Maximum atomic spin moment and gap between filled and empty levels in point defects in crystals that contain yttrium

For 7 point defects in crystals that contain yttrium, we calculated the maximum atomic spin moment and gap between filled and empty levels with PBE0, using the unnamed code. The results are collected in the table that follows. Before these calculations, each structure was relaxed with another method, PBEsol.

```
crystal    crystal structure                                   defect  max. spin moment of an atom (μB)  gap between filled and empty levels (eV)
Y2SiGeO7                  Cm             Si vacancy, cell of 54 atoms                               1.1                                       3.8
Cs2YAgBr6              Fm-3m         H interstitial, cell of 31 atoms                               0.8                                       4.6
Y2Sc4O9                   R3                                  11.1% N                               0.7                                       3.3
Y2TaNbO8                  C2  far pair of N dopants, cell of 24 atoms                               0.6                                       2.6
YNbO4                   P2/c         H interstitial, cell of 25 atoms                               0.4                                       1.7
YSc2InO6                  R3        In interstitial, cell of 41 atoms                               0.1                                       2.0
LaLuY2O6                  Pm               Hf-doped, cell of 30 atoms                               0.1                                       1.6
```

Of all the crystals in the table, the H interstitial in Cs2YAgBr6 has the largest gap between filled and empty levels, at 4.6 eV, and Hf-doped LaLuY2O6 has the smallest, at 1.6 eV. As a rule of thumb, the gap between filled and empty levels follows the maximum atomic spin moment here. A crystal whose maximum atomic spin moment is larger mostly has a gap between filled and empty levels that is larger. The tendency does not hold everywhere. Compared with the H interstitial in Cs2YAgBr6, the Si vacancy in Y2SiGeO7 has a larger maximum atomic spin moment (1.1 μB against 0.8 μB) but a smaller gap between filled and empty levels (3.8 eV against 4.6 eV).